The volume per atom and Poisson's ratio of 8 crystals of space group Cm that contain carbon were calculated with PET-MAD-S 1.6 in UPET and are listed below.

```
crystal      volume per atom (Å³)  Poisson's ratio
HfSnC2                     15.886            0.329
Ge2Pb3C                    27.289            0.321
Si7Ge2Sn3C2                19.886            0.247
HfTa2Nb3C6                 11.377            0.244
HfTa2NbC4                  11.420            0.240
HfTi5CN5                   10.060            0.238
Ta2NbV2C5                  10.357            0.225
Hf2Ti2CN3                  10.819            0.225
```

Similar Poisson's ratio, different volume per atom: Si7Ge2Sn3C2 has 0.247 and 19.886 Å³, HfTa2Nb3C6 has 0.244 and 11.377 Å³. In most cases, the crystal with the higher Poisson's ratio also has the larger volume per atom. Counterexample: HfTi5CN5 and Hf2Ti2CN3. Poisson's ratio: 0.238 and 0.225. Volume per atom: 10.060 Å³ and 10.819 Å³. So HfTi5CN5 has the higher Poisson's ratio and yet the smaller volume per atom. Of the crystals, 3 contain niobium. Their mean Poisson's ratio is 0.236, against 0.272 for the others.